### Formation energy, volume per atom and density of crystals of space group Amm2 that contain germanium

Calculations with LDA in VASP supplied the formation energy, volume per atom and density shown for the 12 crystals of space group Amm2 that contain germanium in this table. Unlike the other columns, the mean atomic mass comes from the formula alone and not from the calculations. The volumes calculated with LDA are usually slightly too small, so the resulting densities are slightly too high.

```
crystal        formation energy (eV/atom)  volume per atom (Å³)  mean atomic mass (u)  density (g/cm³)
ZrHfCo4SiGe3                       -0.645                13.595                    75              9.2
NbWSi2Ge2                          -0.327                14.528                    80              9.1
PdPt5Ge3                           -0.403                14.871                   144             16.1
Ti2Pd3MoGe3                        -0.574                14.799                    81              9.1
ZrHfCo4Si3Ge                       -0.812                13.067                    66              8.4
ZrHfCo4Si2Ge2                      -0.728                13.327                    71              8.8
Ti2TaPd3Ge3                        -0.658                14.995                    90             10.0
Si3Ge4Sn                            0.063                22.717                    62              4.5
TiNbGe2                            -0.407                16.002                    72              7.4
WMoSi2Ge2                          -0.302                13.912                    80              9.6
Li8SiGeO8                          -2.477                 8.983                    16              2.9
Pd5PtGe3                           -0.544                14.478                   105             12.0
```

The volume per atom and the formation energy move largely in step, and a higher formation energy is found mostly among the crystals whose volume per atom is larger. Compare Ti2TaPd3Ge3 with WMoSi2Ge2. The former has the larger volume per atom, 14.995 Å³ against 13.912 Å³, but its formation energy is lower, -0.658 eV/atom against -0.302 eV/atom. The volume per atom ranges from 8.983 Å³ for Li8SiGeO8 to 22.717 Å³ for Si3Ge4Sn.